This brief covers 12 crystals that contain aluminium. The shear modulus and maximum zone-centre phonon frequency without LO shift in the table come from my PBEsol calculations in VASP.

| crystal | shear modulus (GPa) | max. phonon at Γ, no LO shift (cm⁻¹) |
|---|---|---|
| BaAlGe (I4_1md) | 32.8 | 295.3 |
| Al3Ga3Sb5As (P3m1) | 30.1 | 325.7 |
| Li2AlGaSe4 (I-4) | 16.9 | 357.0 |
| Al3Cu (C2/m) | 40.0 | 358.9 |
| LuAlP2 (P3m1) | 11.2 | 400.4 |
| TiAlCo2 (P4/mmm) | 94.2 | 402.6 |
| AlIn4P5 (I-4m2) | 34.6 | 405.6 |
| Al3GaAs2P2 (Pm) | 43.8 | 419.5 |
| YAl2InN4 (P2/m) | 123.8 | 641.9 |
| LaAlPbO4 (I4mm) | 62.1 | 642.6 |
| TiAlN2 (I-42d) | 77.4 | 644.2 |
| AlB3P4 (Amm2) | 98.4 | 734.9 |

On the whole, the shear modulus follows the maximum zone-centre phonon frequency without LO shift: a higher maximum zone-centre phonon frequency without LO shift mostly comes with a higher shear modulus. LuAlP2 and BaAlGe do not fit the tendency. With 400.4 cm⁻¹ against 295.3 cm⁻¹, LuAlP2 has the higher maximum zone-centre phonon frequency without LO shift, while its shear modulus of 11.2 GPa is lower than the 32.8 GPa of BaAlGe.

The 3 crystals that contain gallium have a mean shear modulus of 30.3 GPa. The others average 63.8 GPa. With maximum zone-centre phonon frequencies without LO shift of 641.9 cm⁻¹ and 644.2 cm⁻¹, YAl2InN4 and TiAlN2 are almost alike. Their shear moduli, 123.8 GPa and 77.4 GPa, are not.